The table lists 10 films with (010) faces together with their electron affinity and surface energy. All values were calculated with PBE in Quantum ESPRESSO 7.5.

| crystal | crystal structure | film | electron affinity (eV) | surface energy (J/m²) |
|---|---|---|---|---|
| ZnCd3Te2Se2(010) | Cm | 6.6 Å | 4.0 | 0.231 |
| TaGaO4(010) | Pmc2_1 | 10.0 Å | 4.6 | 0.310 |
| Si2P2O(010) | Cmc2_1 | 6.4 Å | 4.3 | 0.317 |
| SnS(010) | Pnma | 8.1 Å | 4.0 | 0.327 |
| AlH3(010) | Pnnm | 3.7 Å | 2.9 | 0.423 |
| Al2GaIn2P5(010) | Cm | 6.0 Å | 4.8 | 0.763 |
| ScAl2InO6(010) | P2_1/c | 10.3 Å | 4.3 | 0.767 |
| YSc2In2N5(010) | Imm2 | 7.0 Å | 2.7 | 0.896 |
| AlInO3(010) | Cc | 9.2 Å | 4.5 | 1.142 |
| Sc5InN6(010) | Cmmm | 6.8 Å | 3.0 | 1.171 |

The largest electron affinity in the table belongs to Al2GaIn2P5(010), at 4.8 eV. The smallest belongs to YSc2In2N5(010), at 2.7 eV. We look for a trend between the electron affinity and the surface energy. This table shows none.